## Calculated effective electron mass, Debye temperature, elastic constant C11 and elastic constant C44 of crystals that contain fluorine

The following table summarises the effective electron mass, Debye temperature, elastic constant C11 and elastic constant C44 obtained so far for 17 crystals that contain fluorine. Every value comes from a calculation with PBEsol, run in VASP.

```
crystal,structure,electron mass (mₑ),elastic Debye temperature (K),C11 (GPa),C44 (GPa)
ZnF2,rutile,0.42,398.0,126.0,34.42
ScH2F,P4/mmm,0.93,514.9,119.0,13.27
K3TeF,Pm-3m,0.27,239.7,46.1,13.76
BaSrF4,P4/nmm,0.50,318.5,103.4,28.17
PbF2,fluorite,0.68,226.7,113.2,22.46
KNiF3,cubic perovskite,2.19,459.1,162.8,34.07
BaCdF4,R-3m,0.53,216.9,89.7,30.27
KLuF4,R-3m,0.52,329.7,116.5,32.27
RbPF6,R-3,0.60,209.6,26.5,5.31
CaClF,P4/nmm,0.63,401.8,107.9,34.12
Cs2IF,P4/mbm,0.36,116.7,19.4,5.78
SrIF,P6_3/mmc,0.43,238.6,85.9,20.92
MgF2,rutile,0.52,606.2,136.2,53.41
SrPbF4,R-3m,0.59,281.7,112.3,30.52
CsSbF6,R-3,0.87,156.8,24.3,3.52
RbSnF3,cubic perovskite,0.36,235.2,94.2,8.43
CdF2,fluorite,0.37,317.9,182.2,21.74
```

In most cases, the crystals whose elastic constant C11 is higher are also those whose Debye temperature is higher. This tendency does not hold everywhere. CdF2 has a higher elastic constant C11 than ScH2F (182.2 GPa against 119.0 GPa), yet its Debye temperature of 317.9 K is lower than the 514.9 K of ScH2F. Of all the entries, MgF2 shows the highest Debye temperature, namely 606.2 K, and Cs2IF the lowest, namely 116.7 K.